# Calculated values of density of states near the Fermi level and maximum atomic spin moment, crystals that contain niobium

The following 7 crystals that contain niobium were calculated with LAK in VASP. The table gives their density of states near the Fermi level and maximum atomic spin moment. Before the present calculations, each structure was relaxed with PBE. The column for mean atomic mass is derived from the formula of each crystal and involves no calculation.

\begin{tabular}{lrrrr}
\hline
crystal & structure & mean atomic mass (u) & DOS within 0.2 eV of the Fermi level (states/eV per atom) & max. spin moment of an atom (μB) \\
\hline
TiNbO4 & Imm2 & 34 & 0.5 & 0.505 \\
TiNbO4 & I-4m2 & 34 & 0.4 & 0.499 \\
NbVO4 & Cmmm & 35 & 0.4 & 1.735 \\
Li2NbOsO6 & R3 & 39 & 0.7 & 0.000 \\
NbMn2AlS6 & R3 & 42 & 0.5 & 4.197 \\
Nb2VN3 & Immm & 46 & 0.4 & 1.887 \\
HfNbFe4 & F-43m & 82 & 0.7 & 2.544 \\
\hline
\end{tabular}

As a rule, the mean atomic mass rises as the maximum atomic spin moment rises, although individual crystals deviate. The tendency does not hold for TiNbO4 (Imm2) and Li2NbOsO6. Although TiNbO4 (Imm2) has a larger maximum atomic spin moment (0.505 μB against 0.000 μB), its mean atomic mass is lower (34 u against 39 u). The maximum atomic spin moment ranges from 0.000 μB for Li2NbOsO6 to 4.197 μB for NbMn2AlS6. The 4 crystals that contain oxygen have a mean maximum atomic spin moment of 0.685 μB, against 2.876 μB for the others.